### Table of mean nearest-neighbour distance and Fermi velocity: elemental crystals

The table below lists the mean nearest-neighbour distance and Fermi velocity of 14 elemental crystals. I calculated all values with SCAN in VASP.

| crystal | structure | mean nearest-neighbour distance (Å) | mean Fermi velocity (×10⁵ m/s) |
|---|---|---|---|
| Sc | hcp | 3.228 | 2.36 |
| Lu | hcp | 3.340 | 3.24 |
| Co | hcp | 2.452 | 3.66 |
| Mo | fcc | 2.817 | 5.63 |
| Cu | hcp | 2.512 | 10.10 |
| Al | P6_3/mmc | 2.830 | 13.38 |
| Ag | hcp | 2.890 | 13.43 |
| Si | Pm-3m | 2.508 | 13.47 |
| Au | hcp | 2.845 | 13.57 |
| Sn | Pm-3m | 3.051 | 13.77 |
| In | hcp | 3.280 | 14.01 |
| Ag | P6_3/mmc | 2.878 | 14.13 |
| Al | hcp | 2.800 | 15.22 |
| Zn | hcp | 2.577 | 15.39 |

Knowing the mean nearest-neighbour distance of a crystal in this table tells me little about its Fermi velocity. Although Mo and Al (P6_3/mmc) have nearly equal mean nearest-neighbour distances, 2.817 Å and 2.830 Å, their Fermi velocities of 5.63 ×10⁵ m/s and 13.38 ×10⁵ m/s are clearly different. In this table Zn has the highest Fermi velocity, 15.39 ×10⁵ m/s, and Sc the lowest, 2.36 ×10⁵ m/s.